### Crystals that contain platinum: degree of spin polarisation near the Fermi level and density of states near the Fermi level

We calculated the degree of spin polarisation near the Fermi level and density of states near the Fermi level of 8 crystals that contain platinum with revPBE. The calculations used SIESTA. The table gives the results. We used structures relaxed with PBEsol.

| crystal | structure | degree of spin polarisation (%) | DOS within 0.2 eV of the Fermi level (states/eV per atom) |
|---|---|---|---|
| Fe3CoNiPt | P4mm | 64.27 | 0.88 |
| CoCuPt2 | Pmmm | 58.23 | 0.87 |
| Fe2Co2NiPt | Amm2 | 59.25 | 0.82 |
| Co3Ni3Pt2 | Pm | 70.68 | 1.11 |
| Mn2Fe5Pt | Amm2 | 29.94 | 1.06 |
| Co2PdPt | Pmmm | 71.03 | 1.15 |
| CoCuPt2 | P2/m | 67.93 | 1.17 |
| Mn2PdPt | Pmmm | 26.02 | 0.37 |

In most cases, a higher degree of spin polarisation near the Fermi level goes with a higher density of states near the Fermi level. Compare Fe2Co2NiPt with Mn2Fe5Pt. The degree of spin polarisation near the Fermi level of Fe2Co2NiPt is higher, at 59.25 % against 29.94 %. But its density of states near the Fermi level is lower, at 0.82 states/eV per atom against 1.06 states/eV per atom.